This table covers 7 crystals that contain molybdenum. Listed are mean nearest-neighbour distance, maximum zone-centre phonon frequency without LO shift and formation energy, calculated at the WC level with SIESTA.

```
crystal                    mean nearest-neighbour distance (Å)  max. phonon at Γ, no LO shift (cm⁻¹)  formation energy (eV/atom)
BaMoO3 (cubic perovskite)                               2.1794                                   567                     -2.6565
BaMoSe4 (I4_1/a)                                        2.4842                                   358                     -0.8220
NbMo3 (Cmmm)                                            2.7130                                   263                     -0.0606
NbMo4 (Fmmm)                                            2.7140                                   258                     -0.0500
NiMo (P2/m)                                             2.5718                                   271                      0.0641
NiMo (WC type)                                          2.6247                                   268                      0.1427
W2MoSe9 (Cmmm)                                          2.4541                                   267                      0.2127
```

In most pairs of crystals, the one with the higher maximum zone-centre phonon frequency without LO shift has the smaller mean nearest-neighbour distance. NiMo (P2/m) and W2MoSe9 run against this tendency. NiMo (P2/m) has the higher maximum zone-centre phonon frequency without LO shift, 271 cm⁻¹ against 267 cm⁻¹, yet its mean nearest-neighbour distance is larger: 2.5718 Å against 2.4541 Å. Of all entries, BaMoO3 shows the highest maximum zone-centre phonon frequency without LO shift and NbMo4 the lowest: 567 cm⁻¹ against 258 cm⁻¹.